# Minimum direct gap, density and mean nearest-neighbour distance of crystals of three elements

I calculated the minimum direct gap, density and mean nearest-neighbour distance of 17 crystals of three elements with PBE, using SIESTA, and the table lists the results.

```
crystal	structure	minimum direct gap (eV)	density (g/cm³)	mean nearest-neighbour distance (Å)
HfNF	half-Heusler	4.059	10.065	2.25
TiPtGe	half-Heusler	1.709	9.687	2.60
HfGe2N4	R3m	0.637	7.655	2.01
BaPbO3	P6_3/mmc	0.862	7.062	2.41
TaAlO4	C2/m	4.371	6.210	1.88
Cd3HgTe4	R3m	0.195	5.881	2.88
Ag2SiO3	Cmcm	0.857	5.471	1.84
LiTaO3	Cmcm	3.682	5.402	1.92
AlInO3	Cm	1.991	5.284	1.93
YScO3	Pnma	4.450	4.830	2.13
CsMgI3	P6_3/mmc	3.208	4.156	3.20
MgZnO2	Pmm2	1.635	4.074	2.00
LaH2F	P6/mmm	2.378	3.759	2.38
Na2WS4	spinel	1.728	3.377	2.42
Mg3NF3	Pm-3m	3.494	3.033	2.14
Al5SbP4	Imm2	0.610	2.778	2.42
PH4F	P6_3mc	5.968	0.917	1.51
```

I find no clear connection between minimum direct gap and density among these crystals. Of the crystals listed, HfNF has the highest density, 10.065 g/cm³, and PH4F the lowest, 0.917 g/cm³. TiPtGe and Na2WS4 have nearly the same minimum direct gap, 1.709 eV and 1.728 eV, but clearly different densities: 9.687 g/cm³ and 3.377 g/cm³.